**Calculated formation energy, density, density of states near the Fermi level and mean nearest-neighbour distance of crystals of space group R-3m**

The table below lists the formation energy, density, density of states near the Fermi level and mean nearest-neighbour distance of 8 crystals of space group R-3m. All values were calculated with PBEsol using VASP 6.6.1.

\begin{tabular}{lrrrr}
\hline
crystal & formation energy (eV/atom) & density (g/cm³) & DOS within 0.2 eV of the Fermi level (states/eV per atom) & mean nearest-neighbour distance (Å) \\
\hline
TiZnH6 & 0.191 & 3.96 & 0.328 & 1.660 \\
LiAl2CuPd4 & -0.722 & 8.57 & 0.412 & 2.579 \\
CoMoSi4 & -0.325 & 5.29 & 0.418 & 2.305 \\
V3Mo2N5 & -0.842 & 7.62 & 0.723 & 2.057 \\
InFe6Si & -0.078 & 8.41 & 0.795 & 2.370 \\
Ti4FeNiIr2 & -0.664 & 10.39 & 0.814 & 2.604 \\
CdIr4 & 0.116 & 19.71 & 0.896 & 2.696 \\
Ni4Rh & 0.064 & 9.99 & 1.663 & 2.464 \\
\hline
\end{tabular}

A tendency is seen for the density to increase with the mean nearest-neighbour distance: crystals with a larger mean nearest-neighbour distance mostly show a higher density. An exception is provided by LiAl2CuPd4 and Ni4Rh. The mean nearest-neighbour distance is larger for LiAl2CuPd4, at 2.579 Å compared with 2.464 Å, yet the density of LiAl2CuPd4 is lower, at 8.57 g/cm³ compared with 9.99 g/cm³. The largest mean nearest-neighbour distance in the table is found for CdIr4 (2.696 Å), and the smallest mean nearest-neighbour distance for TiZnH6 (1.660 Å).